# Crystals of two elements compared by maximum zone-centre phonon frequency without LO shift, mean nearest-neighbour distance and minimum optical phonon frequency

Values for maximum zone-centre phonon frequency without LO shift, mean nearest-neighbour distance and minimum optical phonon frequency of 7 crystals of two elements come from rev-vdW-DF2 calculations run in CP2K 2026.2. Mean atomic masses are from the formulas, not from the runs.

```json
[
  {"crystal": "HgSe (P3_221)", "mean atomic mass (u)": 139.78, "max. phonon at Γ, no LO shift (cm⁻¹)": 202.13, "mean nearest-neighbour distance (Å)": 2.597, "min. optical phonon at Γ (cm⁻¹)": 26.4},
  {"crystal": "HgS (P3_221)", "mean atomic mass (u)": 116.33, "max. phonon at Γ, no LO shift (cm⁻¹)": 313.49, "mean nearest-neighbour distance (Å)": 2.439, "min. optical phonon at Γ (cm⁻¹)": 32.6},
  {"crystal": "SnSe (Cmcm)", "mean atomic mass (u)": 98.84, "max. phonon at Γ, no LO shift (cm⁻¹)": 155.99, "mean nearest-neighbour distance (Å)": 2.763, "min. optical phonon at Γ (cm⁻¹)": -50.0},
  {"crystal": "HfO2 (I4_1/amd)", "mean atomic mass (u)": 70.16, "max. phonon at Γ, no LO shift (cm⁻¹)": 648.64, "mean nearest-neighbour distance (Å)": 2.046, "min. optical phonon at Γ (cm⁻¹)": 115.4},
  {"crystal": "SiGe7 (P-4m2)", "mean atomic mass (u)": 67.06, "max. phonon at Γ, no LO shift (cm⁻¹)": 369.10, "mean nearest-neighbour distance (Å)": 2.478, "min. optical phonon at Γ (cm⁻¹)": 65.0},
  {"crystal": "ZrN (NiAs type)", "mean atomic mass (u)": 52.62, "max. phonon at Γ, no LO shift (cm⁻¹)": 631.22, "mean nearest-neighbour distance (Å)": 2.335, "min. optical phonon at Γ (cm⁻¹)": 176.0},
  {"crystal": "CoB (Cmcm)", "mean atomic mass (u)": 34.87, "max. phonon at Γ, no LO shift (cm⁻¹)": 673.65, "mean nearest-neighbour distance (Å)": 1.951, "min. optical phonon at Γ (cm⁻¹)": 188.5}
]
```

The minimum optical phonon frequency and the maximum zone-centre phonon frequency without LO shift tend to move together: higher minimum optical phonon frequency, higher maximum zone-centre phonon frequency without LO shift. ZrN and HfO2 go against this: ZrN has the higher minimum optical phonon frequency (176.0 cm⁻¹ vs 115.4 cm⁻¹), yet its maximum zone-centre phonon frequency without LO shift is lower (631.22 cm⁻¹ vs 648.64 cm⁻¹). At 188.5 cm⁻¹, the minimum optical phonon frequency of CoB is the highest here. The minimum optical phonon frequency of SnSe, −50.0 cm⁻¹, is the lowest. The negative values here mark imaginary phonon frequencies, and those mean the structure isn't stable in this form.